### Computed formation energy and maximum zone-centre phonon frequency without LO shift of crystals that contain molybdenum

The formation energy and maximum zone-centre phonon frequency without LO shift shown here for 16 crystals that contain molybdenum were obtained by calculation, with rVV10 as the method and the unnamed code as the program.

```
crystal,formation energy (eV/atom),"max. phonon at Γ, no LO shift (cm⁻¹)"
WMoTe4 (Cmm2),-0.07,262
WMoTe4 (P-6m2),-0.08,271
WMo3Te8 (Imm2),-0.13,271
MoTe2 (P6_3mc),-0.17,273
MoTe2 (R3m),-0.18,269
WMoTe2Se2 (P-6m2),-0.29,278
WMoS6 (Amm2),-0.32,517
Mo4Te3Se3S2 (P3m1),-0.49,391
WMoTe2S2 (Cm),-0.49,375
MoSnS4 (P-6m2),-0.49,398
ReMoSeS3 (Pm),-0.58,378
MoSe2 (R3m),-0.59,327
Mo2SeS3 (P3m1),-0.87,377
HfMoS4 (P-6m2),-1.15,406
W3MoO8 (P-6m2),-2.02,697
WMoO6 (Pmn2_1),-2.17,1011
```

- Of all the crystals listed, WMoTe4 (Cmm2) has the highest formation energy (−0.07 eV/atom) and WMoO6 the lowest (−2.17 eV/atom).
- On the whole, crystals with a higher formation energy have a lower maximum zone-centre phonon frequency without LO shift, though there are exceptions.
- One exception is WMoS6 compared with MoSe2. Although the formation energy of WMoS6 is higher, at −0.32 eV/atom against −0.59 eV/atom, its maximum zone-centre phonon frequency without LO shift of 517 cm⁻¹ is higher than the 327 cm⁻¹ of MoSe2.
- MoSnS4 and Mo2SeS3 also fail to follow the pattern. The values −0.49 eV/atom and −0.87 eV/atom give MoSnS4 the higher formation energy, but MoSnS4 reaches a maximum zone-centre phonon frequency without LO shift of 398 cm⁻¹, which is higher than the 377 cm⁻¹ of Mo2SeS3.
- Grouping by whether they contain tellurium, we find a mean formation energy of −0.24 eV/atom for the 8 that do and −1.02 eV/atom for those that do not.